We use VASP to calculate, with TPSS, the densities of states near the Fermi level of 19 crystals of two elements. The table collects the results. All structures here are relaxed beforehand with r2SCAN. The column of mean atomic mass needs no calculation. We read it off the formula.

| crystal | DOS within 0.2 eV of the Fermi level (states/eV per atom) | mean atomic mass (u) |
|---|---|---|
| AuPb4 (Ccce) | 0.517 | 205.15 |
| W3Mo (Cmcm) | 0.462 | 161.87 |
| IrMo (P-3m1) | 0.932 | 144.09 |
| HfMo2 (cubic Laves) | 0.524 | 123.46 |
| OsSe2 (rutile) | 0.352 | 116.06 |
| Ag2Se (Cmce) | 0.063 | 98.24 |
| HfZn3 (I4/mmm) | 0.322 | 93.66 |
| OsS2 (rutile) | 0.274 | 84.78 |
| WP2 (Cmc2_1) | 0.182 | 81.93 |
| OsO2 (rutile) | 0.456 | 74.08 |
| Fe2Se3 (R-3c) | 0.652 | 69.72 |
| Cu7Ag (P-6m2) | 0.342 | 69.09 |
| MoSi (P2_13) | 0.666 | 62.02 |
| ZrAl3 (I4/mmm) | 0.268 | 43.04 |
| Zn2Al3 (P-3m1) | 0.402 | 42.34 |
| Al3Co2 (P-3m1) | 0.780 | 39.76 |
| TiAl (P3m1) | 0.877 | 37.42 |
| V3B2 (P4/mbm) | 0.357 | 34.89 |
| SiC (Pmm2) | 0.144 | 20.05 |

- In this table, the mean atomic mass and the density of states near the Fermi level show no clear relation.
- We find the highest density of states near the Fermi level for IrMo, at 0.932 states/eV per atom, and the lowest density of states near the Fermi level for Ag2Se, at 0.063 states/eV per atom.
- The 4 crystals that contain molybdenum have a mean density of states near the Fermi level of 0.646 states/eV per atom, while the others average 0.399 states/eV per atom.